### Computed change in volume per atom and density of states near the Fermi level for point defects in crystals that contain arsenic

Below are 10 point defects in crystals that contain arsenic. For each one the table gives the change in volume per atom and density of states near the Fermi level, as calculated with r2SCAN in the unnamed plane-wave code.

```
crystal	crystal structure	defect	change in volume (%)	DOS within 0.4 eV of the Fermi level (states/eV per atom)
Ga2AsN	R3m	S-doped, cell of 28 atoms	-0.30	0.078
Ga2In2Sb3As	R3m	Si-doped, cell of 32 atoms	-0.91	0.095
Al4Ga3As4N3	Imm2	12.5% Si	-0.08	0.112
AlAs	NiAs type	Ge-doped, cell of 48 atoms	0.54	0.198
TaSiAs	P4/nmm	12.5% Zr	1.42	0.234
TaNb3AsP3	Cm	Ge-doped, cell of 24 atoms	0.94	0.269
Nb4As3P	Cm	C-doped, cell of 48 atoms	-0.99	0.297
SnAs	rock salt	6.25% Sb	1.49	0.331
LaPd2As2	I4/mmm	Cd-doped, cell of 25 atoms	2.14	0.358
Cu3AsSe4	I-42m	N-doped, cell of 32 atoms	-4.09	0.373
```

In this table, density of states near the Fermi level and change in volume per atom show no clear relation to each other. At the top end of the change in volume per atom range sits Cd-doped LaPd2As2 with 2.14 %, and at the bottom end sits N-doped Cu3AsSe4 with -4.09 %.